**Elastic constant C11, elastic constant C44 and elastic constant C13: results for crystals of space group P4/mmm**

Below are 14 crystals of space group P4/mmm with their elastic constant C11, elastic constant C44 and elastic constant C13. We computed them with MACE-MPA-0, using MACE 0.3.16. These results say nothing about whether all the crystals can be made. Some exist only in calculations.

| crystal | C11 (GPa) | C44 (GPa) | C13 (GPa) |
|---|---|---|---|
| SrLi4Se2I2 | 38.94 | 7.5 | 15.7 |
| BaSrBi5Sb | 53.42 | 14.1 | 35.9 |
| Mn2GaAu | 80.11 | 57.0 | 84.3 |
| La2MnAl8 | 144.30 | 59.1 | 40.3 |
| Al5Co | 162.45 | 31.4 | 74.3 |
| SrZrTeO2 | 188.19 | 12.2 | 25.7 |
| ZnCo2Sn | 196.08 | 79.4 | 120.9 |
| Ti2GePbO6 | 274.45 | 70.3 | 111.3 |
| SmTiSO2 | 283.11 | 24.8 | 74.3 |
| ScAlBi2O6 | 283.26 | 84.1 | 100.7 |
| Y2ScAlO6 | 315.78 | 87.5 | 81.9 |
| Rb2TaNbO6 | 343.45 | 102.2 | 81.2 |
| Ca2TaAlO6 | 369.15 | 78.6 | 102.8 |
| TaNbC2 | 617.50 | 165.3 | 185.2 |

Where the elastic constant C44 is higher, the elastic constant C13 is usually higher too. Rb2TaNbO6 is an exception. Its elastic constant C44 is higher than that of Ti2GePbO6 (102.2 GPa against 70.3 GPa), but its elastic constant C13 is lower (81.2 GPa against 111.3 GPa).